## A comparison of minimum direct gap and ionisation energy across films that contain gallium

Listed below are 19 films that contain gallium, each with its minimum direct gap and ionisation energy, all calculated with PBEsol as implemented in VASP.

```
crystal,crystal structure,film,minimum direct gap (eV),ionisation energy (eV)
AlGaS3(001),C2/m,6.8 Å,2.173,6.67
GaB2N3(100),Imm2,4.1 Å,1.055,5.69
GaCu2BS4(100),I-4,10.2 Å,1.133,5.50
AlGa2N3(11-20),P3m1,4.7 Å,1.447,5.48
Ga4InAs2P3(11-20),R3m,4.0 Å,1.844,5.41
Ga4CdAs4S(11-20),R3m,4.0 Å,1.947,5.34
Ga3AsP2(100),Imm2,5.8 Å,0.793,5.25
AlGa3As2P2(010),Cm,9.8 Å,1.220,5.22
GaAs(11-20),wurtzite,8.0 Å,1.511,5.21
AlGa3Sb4(11-20),P3m1,4.3 Å,1.296,5.17
Ga2AsN(010),Cm,16.0 Å,1.111,5.16
GaBAs2(11-20),R3m,7.4 Å,0.999,5.04
Ga6As5P(010),Cm,17.9 Å,0.987,4.93
Ga3In2SbAs4(010),Cm,6.3 Å,0.629,4.92
Ga4InSbAs4(11-20),R3m,8.3 Å,1.004,4.84
Ga2InSbAs2(11-20),P3m1,8.4 Å,0.892,4.78
AlGa2Sb2As(010),Imm2,8.5 Å,0.765,4.69
VGaS4(110),Cmcm,11.3 Å,0.731,4.53
Ga2BiSb(110),–,"9 Å, Sb at the surface",0.294,4.42
```

In general, the minimum direct gap increases with the ionisation energy, although the correspondence is not strict. GaB2N3(100) departs from this tendency. Its ionisation energy is higher than that of GaAs(11-20) (5.69 eV against 5.21 eV), yet its minimum direct gap is smaller (1.055 eV against 1.511 eV). Within this set, the largest minimum direct gap belongs to AlGaS3(001) (2.173 eV), while the smallest minimum direct gap is found for Ga2BiSb(110) (0.294 eV). Ga4CdAs4S(11-20) and Ga3AsP2(100) have nearly the same ionisation energy, 5.34 eV and 5.25 eV, yet clearly different values of minimum direct gap, 1.947 eV and 0.793 eV.